Below are TPSS values of minimum direct gap, formation energy and volume per atom for 7 crystals of space group P-4m2, obtained with VASP. The mean atomic mass requires no calculation beyond the formula.

| crystal | minimum direct gap (eV) | mean atomic mass (u) | formation energy (eV/atom) | volume per atom (Å³) |
|---|---|---|---|---|
| AlBN2 | 3.14 | 16 | -1.06 | 8.16 |
| ZrTiO4 | 2.45 | 34 | -3.16 | 10.61 |
| ZrGeO4 | 1.02 | 38 | -2.35 | 10.76 |
| ZrHfN2F2 | 3.73 | 56 | -2.36 | 11.49 |
| YGaN2 | 1.64 | 47 | -0.82 | 14.84 |
| Si3Sn | 0.54 | 51 | 0.14 | 23.69 |
| Al2SbAs | 0.82 | 63 | -0.28 | 26.45 |

The minimum direct gap ranges from 0.54 eV for Si3Sn to 3.73 eV for ZrHfN2F2. Crystals with a larger minimum direct gap mostly have a lower formation energy. AlBN2 and ZrTiO4 run against this trend. The minimum direct gap of AlBN2 is larger (3.14 eV against 2.45 eV), but its formation energy is higher (-1.06 eV/atom against -3.16 eV/atom). Averaged over the 3 crystals that contain nitrogen, the minimum direct gap is 2.84 eV. The remaining crystals average 1.21 eV.